## Exercise: longitudinal speed of sound and Poisson's ratio of crystals of two elements

Below are 15 crystals of two elements. Their longitudinal speed of sound and Poisson's ratio were computed at the optB88-vdW level with SIESTA.

```
crystal     structure  longitudinal speed of sound (km/s)  Poisson's ratio
HfN         rock salt                                5.92            0.262
LaMg        CsCl type                                3.79            0.245
TiO2         P4_2/mnm                                9.25            0.297
HfTe2            Pa-3                                3.63            0.331
NaPt2     cubic Laves                                4.21            0.267
PbF2         fluorite                                3.84            0.346
LiMg        CsCl type                                6.60            0.228
HgTe           P3_121                                2.69            0.293
ZrO2         fluorite                                8.02            0.303
AlRu        CsCl type                                6.55            0.278
Mg2Ge    antifluorite                                6.01            0.164
YS          rock salt                                5.75            0.294
ScS         rock salt                                7.09            0.265
CdF2         fluorite                                4.64            0.380
NaBi           P4/mmm                                2.73            0.282
```

Plotting the Poisson's ratio against the longitudinal speed of sound would give a scattered picture. In this table the two show no clear connection. Look at the column for the Poisson's ratio. Its largest entry, 0.380, is that of CdF2. Its smallest entry, 0.164, is that of Mg2Ge.